### Computed band gaps of crystals that contain oxygen

We compute the band gaps of 8 crystals that contain oxygen with PBE, using CP2K, and collect the results in the table. Before these calculations, we relax the crystal structures with r2SCAN. The formula alone fixes the mean atomic mass, so the calculations do not affect it.

| crystal | band gap (eV) | mean atomic mass (u) |
|---|---|---|
| SrHfAl2O6 (P4/mmm) | 2.20 | 42 |
| AgNbO3 (P4/mbm) | 0.92 | 50 |
| BaSrZr2O6 (Amm2) | 3.31 | 50 |
| Sr2WTeO8 (I-4) | 3.31 | 51 |
| CdCu2SnO4 (P-3m1) | 0.00 | 53 |
| Ba4PdO6 (R-3c) | 1.35 | 68 |
| HfO2 (Pnma) | 3.47 | 70 |
| Sr2PbO3 (Immm) | 0.00 | 72 |

We find no clear link between the mean atomic mass and the band gap in this set.

Such calculations cannot settle whether each crystal here can be made, and a few of them exist only on paper.